We computed ionisation energy and minimum direct gap with PBEsol in CP2K 2026.2 for 12 films that contain lithium, and the table gives the results.

| crystal | crystal structure | film | ionisation energy (eV) | minimum direct gap (eV) |
|---|---|---|---|---|
| LiBr(11-20) | – | 8 Å, Br at the surface | 7.4 | 4.9 |
| NaLiV2O6(001) | C2/c | 5.4 Å | 7.2 | 3.2 |
| LiTaO3(11-20) | R3c | 10.3 Å | 6.9 | 3.5 |
| Li3ICl2(110) | I4/mmm | 13.7 Å | 6.4 | 4.9 |
| Li3Ag2I5(110) | – | 10 Å, Ag at the surface | 5.8 | 1.7 |
| Li3Cu2I5(110) | – | 10 Å, Cu at the surface | 5.6 | 1.4 |
| LiI(110) | – | 10 Å, Li at the surface | 5.6 | 3.5 |
| Ba2LiReO6(110) | Fm-3m | 11.4 Å | 5.6 | 1.8 |
| LiInO2(001) | I4_1/amd | 9.3 Å | 5.3 | 1.6 |
| Na2Li3I5(110) | – | 10 Å, Na at the surface | 5.0 | 3.1 |
| Li3Sb(110) | Fm-3m | 6.9 Å | 4.4 | 0.7 |
| Li2Cu4S3(001) | – | 8 Å, Li at the surface | 3.1 | 0.3 |

There is a clear tendency in the table for a larger minimum direct gap to come with a higher ionisation energy. The tendency does not hold for Na2Li3I5(110) compared with Li3Cu2I5(110). Although the minimum direct gap of Na2Li3I5(110) is larger, at 3.1 eV against 1.4 eV, its ionisation energy of 5.0 eV is lower than the 5.6 eV of Li3Cu2I5(110).